Crystals of space group C2/m: computed density, volume per atom and formation energy

This table lists the density, volume per atom and formation energy of 19 crystals of space group C2/m. All values were calculated with PBEsol in Quantum ESPRESSO.

| crystal | density (g/cm³) | volume per atom (Å³) | formation energy (eV/atom) |
|---|---|---|---|
| Sr2CN2Cl2 | 3.301 | 20.6 | −1.6595 |
| TiSiO4 | 3.883 | 10.0 | −2.8729 |
| HfSi3S8 | 4.045 | 17.8 | −0.6550 |
| Na2In3AgS6 | 4.757 | 20.1 | −0.7474 |
| Mg3HgF8 | 4.802 | 12.3 | −2.9718 |
| In2Si2O7 | 5.015 | 12.0 | −2.3458 |
| Ti3SiSe8 | 5.404 | 20.6 | −0.7954 |
| Zr6P5C | 5.775 | 17.1 | −1.3318 |
| Y2ScInN4 | 6.243 | 13.1 | −1.3936 |
| HfGa4O8 | 6.349 | 11.8 | −2.3085 |
| Ba2Cu3AgO4 | 6.365 | 16.6 | −1.3153 |
| Hf2Ti6CN3 | 7.417 | 13.0 | −1.2616 |
| InSn | 7.514 | 25.8 | −0.0063 |
| LaAlAu2O4 | 8.766 | 14.8 | −1.8918 |
| Zr5Hf2N7 | 9.259 | 11.7 | −1.9728 |
| BaHgPb | 9.447 | 31.9 | −0.5736 |
| TiTa2C3 | 11.619 | 10.6 | −0.8104 |
| Hf7NbN8 | 13.395 | 11.3 | −1.8657 |
| Hf4CN3 | 13.753 | 11.6 | −1.7648 |

Compare the formation energy with the volume per atom. On the whole, a higher formation energy comes with a larger volume per atom. TiTa2C3 and LaAlAu2O4 break the pattern. TiTa2C3 has the higher formation energy, at −0.8104 eV/atom against −1.8918 eV/atom. Its volume per atom, 10.6 Å³, is smaller than the 14.8 Å³ of LaAlAu2O4.

Compare Hf7NbN8 with Mg3HgF8 as well. For Hf7NbN8, the formation energy is higher: −1.8657 eV/atom against −2.9718 eV/atom. The volume per atom of Hf7NbN8 is smaller all the same, with 11.3 Å³ against 12.3 Å³. Of all crystals here, BaHgPb has the largest volume per atom: 31.9 Å³. TiSiO4 has the smallest volume per atom: 10.0 Å³.